**Computed longitudinal speed of sound, shear modulus, elastic constant C12 and transverse speed of sound of crystals of space group P-6m2**

Below are the longitudinal speed of sound, shear modulus, elastic constant C12 and transverse speed of sound of 19 crystals of space group P-6m2. All values come from MACE-MPA-0 calculations run in MACE.

```
crystal	longitudinal speed of sound (km/s)	shear modulus (GPa)	C12 (GPa)	transverse speed of sound (km/s)
CuAu2Sn3	3.03	16.6	67.47	1.28
Cu2SnBi	3.18	20.9	62.66	1.51
Mn4Bi3As	3.28	26.8	44.36	1.74
InCoSn2	3.40	21.0	53.01	1.66
Au2PtIr	3.55	41.8	189.36	1.45
NiAg9	3.55	29.5	74.65	1.73
Y2Te2Se	3.66	15.9	47.01	1.85
AlGaIn2Se6	3.79	13.6	68.38	1.61
Mg14InSb	4.79	15.4	28.70	2.43
NiPtIr6	4.87	119.1	251.62	2.41
GaInBi2O6	4.96	44.8	110.35	2.38
Ni7Si4	6.18	60.6	197.78	2.98
NiPtRu6	6.38	158.4	215.77	3.48
PtRu7	6.57	183.5	203.15	3.71
ZrWC2	6.64	139.7	193.34	3.56
LuSc2AlO6	6.83	65.2	159.36	3.51
ZrCrN2	6.83	85.6	70.96	3.55
CoRu7	7.02	192.1	186.04	4.05
TaNb4N5	8.22	175.1	277.85	4.30
```

For the longitudinal speed of sound, the range runs from 3.03 km/s for CuAu2Sn3 up to 8.22 km/s for TaNb4N5. Crystals with a higher transverse speed of sound tend to have a higher longitudinal speed of sound as well, though not in every case. For Mn4Bi3As against AlGaIn2Se6 it works the other way: the higher transverse speed of sound belongs to Mn4Bi3As (1.74 km/s against 1.61 km/s), but the longitudinal speed of sound of Mn4Bi3As is lower (3.28 km/s against 3.79 km/s). The 3 crystals that contain tin have a mean longitudinal speed of sound of 3.20 km/s, compared with 5.45 km/s for the others.